The entries of the following table give the density and lattice parameter a of 7 crystals of space group R-3m that contain selenium, as computed with PET-OMAD-S+D3(BJ) in UPET. Of the quantities in the table, the mean atomic mass is the one that follows from the formula rather than from a calculation.

| crystal | density (g/cm³) | a (Å) | mean atomic mass (u) |
|---|---|---|---|
| Sb2Se3 | 6.428 | 3.9440 | 96.1 |
| Bi2TeSe2 | 8.290 | 4.1649 | 140.7 |
| Sb2TeSe2 | 6.680 | 4.0426 | 105.8 |
| As2Te2Se | 6.671 | 3.8993 | 96.8 |
| Sb2Te2Se | 6.850 | 4.1260 | 115.5 |
| Bi2Se3 | 8.187 | 4.0655 | 131.0 |
| As2Se3 | 6.054 | 3.7213 | 77.4 |

The mean atomic mass and the lattice parameter a broadly rise together. Where the mean atomic mass is higher, the lattice parameter a is usually larger too. The trend does not hold for every pair. For As2Te2Se the mean atomic mass is 96.8 u, higher than the 96.1 u of Sb2Se3, but the lattice parameter a of As2Te2Se is 3.8993 Å, which is smaller than the 3.9440 Å found for Sb2Se3. For the 4 crystals that contain tellurium, the lattice parameter a averages 4.0582 Å. The remaining entries average 3.9103 Å.